## Crystals that contain carbon: density, mean nearest-neighbour distance and effective electron mass

The table lists the density, mean nearest-neighbour distance and effective electron mass of 12 crystals that contain carbon, calculated with optB88-vdW in CP2K. The mean atomic mass is not a calculated result. It follows from the formula.

```
crystal            density (g/cm³)  mean atomic mass (u)  mean nearest-neighbour distance (Å)  electron mass (mₑ)
NbAlC2 (P6_3mc)               4.49                    36                                 2.03                0.33
HfSiC2 (P3m1)                 7.30                    58                                 1.99                0.37
Si4SnC5 (Cm)                  4.20                    29                                 1.91                0.29
Rb2PtC2 (P-3m1)               4.88                    78                                 2.17                0.30
CO2 (C2/c)                    3.11                    15                                 1.39                2.33
SnC (zinc blende)             6.46                    65                                 2.22                0.10
Ti2CO2 (I-4m2)                3.61                    28                                 1.88                0.72
SiC (zinc blende)             3.18                    20                                 1.90                0.30
Li2CN2 (I4/mmm)               1.51                    11                                 1.57                0.82
K2PtC2 (P-3m1)                4.15                    59                                 2.11                0.26
Si3Pb2C5 (P3m1)               6.85                    56                                 1.98                0.37
TaAlC2 (P6_3mc)               7.32                    58                                 2.03                0.44
```

The effective electron mass is largest for CO2 and smallest for SnC, with values of 2.33 mₑ and 0.10 mₑ. The mean nearest-neighbour distance mostly runs against the effective electron mass. A crystal whose effective electron mass is larger usually has a smaller mean nearest-neighbour distance. TaAlC2 goes against this tendency. Its effective electron mass is larger than that of SiC (0.44 mₑ against 0.30 mₑ), yet its mean nearest-neighbour distance is larger (2.03 Å against 1.90 Å).